For 13 films that contain germanium, the density of states near the Fermi level and work function were calculated with rev-vdW-DF2. The program used was VASP. The table below shows the results. The crystal structures were relaxed beforehand with a different method, PBE.

| crystal | crystal structure | film | DOS within 0.2 eV of the Fermi level (states/eV per atom) | work function (eV) |
|---|---|---|---|---|
| W3Si4Ge2(010) | Fmm2 | 6.9 Å | 0.72 | 4.6 |
| HfPtGe2(100) | Pmn2_1 | 7.7 Å | 0.65 | 4.6 |
| W2MoSi3Ge3(010) | Cm | 9.3 Å | 0.62 | 4.7 |
| MnAlGe(100) | P4/nmm | 9.7 Å | 0.57 | 4.7 |
| CoNiGe2(010) | Pmc2_1 | 6.0 Å | 0.48 | 4.6 |
| RhGe(001) | Pnma | 13.0 Å | 0.48 | 4.7 |
| Pt2SiGe(100) | Pmn2_1 | 7.3 Å | 0.44 | 5.0 |
| Zr2SiGe(010) | P2_1/m | 5.8 Å | 0.43 | 4.0 |
| Ni3Si2Ge(001) | – | 8 Å, Ge at the surface | 0.39 | 4.8 |
| NiPdGe(100) | P4/nmm | 9.1 Å | 0.38 | 4.9 |
| Pd2SiGe(100) | Pmn2_1 | 5.2 Å | 0.37 | 4.8 |
| Ge3Se2O4(001) | – | 9 Å, Se at the surface | 0.36 | 5.2 |
| Ge3S2O4(001) | – | 9 Å, S at the surface | 0.08 | 4.8 |

The density of states near the Fermi level and the work function tend to move in opposite directions: a higher density of states near the Fermi level usually goes with a smaller work function. The tendency does not hold for W2MoSi3Ge3(010) and Zr2SiGe(010). For W2MoSi3Ge3(010), the density of states near the Fermi level is 0.62 states/eV per atom and the work function is 4.7 eV. For Zr2SiGe(010), they are 0.43 states/eV per atom and 4.0 eV. So W2MoSi3Ge3(010) has the higher density of states near the Fermi level but the larger work function.